# Computed band gap and lattice parameter a for crystals of space group R3m that contain phosphorus

Below are band gap and lattice parameter a for 9 crystals of space group R3m that contain phosphorus. All numbers come from our own MS2 calculations in VASP.

```
crystal   band gap (eV)   a (Å)
GaAlP2            1.922  3.8582
Al2AsP            1.730  3.9391
AlGaAsP           1.703  3.9339
AlInP2            1.651  4.0115
Ga2AsP            1.501  3.9175
AlBP2             0.989  3.5157
In2AsP            0.408  4.2421
AlSbP2            0.000  3.8371
Ga4Sb2PN          0.000  3.9233
```

- For this set, knowing the band gap tells us little about the lattice parameter a.
- The lattice parameter a goes up and down along the group: Al2AsP 3.9391 Å, Ga2AsP 3.9175 Å, In2AsP 4.2421 Å. Only one element differs between neighbours.
- In2AsP has the largest lattice parameter a in the table, at 4.2421 Å, and AlBP2 the smallest, at 3.5157 Å.
- We split the table: 4 crystals contain arsenic and average 4.0081 Å for the lattice parameter a, the remaining ones 3.8292 Å.